### Computed density and mean nearest-neighbour distance of crystals of space group P4/mmm that contain palladium

We calculate the density and mean nearest-neighbour distance of 11 crystals of space group P4/mmm that contain palladium with EAM, using LAMMPS, and collect the results below. The mean atomic mass column reflects the formula of each crystal, not a computed value.

| crystal | mean atomic mass (u) | density (g/cm³) | mean nearest-neighbour distance (Å) |
|---|---|---|---|
| Al2Ni9Pd | 57.39 | 7.89 | 2.572 |
| Fe2CoNi4Pd | 63.98 | 9.08 | 2.516 |
| Fe5Co2Pd3 | 71.64 | 9.46 | 2.532 |
| Ni3Pd | 70.62 | 9.76 | 2.506 |
| CoPd | 82.68 | 10.42 | 2.640 |
| CoNiPd2 | 82.62 | 10.43 | 2.636 |
| FeAgPd6 | 100.28 | 11.41 | 2.705 |
| Co9PdPt2 | 85.58 | 11.85 | 2.558 |
| Fe3Pd2Pt | 95.91 | 12.10 | 2.628 |
| NiAu2Pd | 139.76 | 15.53 | 2.702 |
| PdPt3 | 172.91 | 19.25 | 2.751 |

The mean nearest-neighbour distance ranges from 2.506 Å for Ni3Pd up to 2.751 Å for PdPt3. In general, where the mean atomic mass is higher, the mean nearest-neighbour distance is larger too. One exception is Fe5Co2Pd3 compared with Al2Ni9Pd. Its mean atomic mass is higher (71.64 u against 57.39 u), while its mean nearest-neighbour distance is smaller (2.532 Å against 2.572 Å).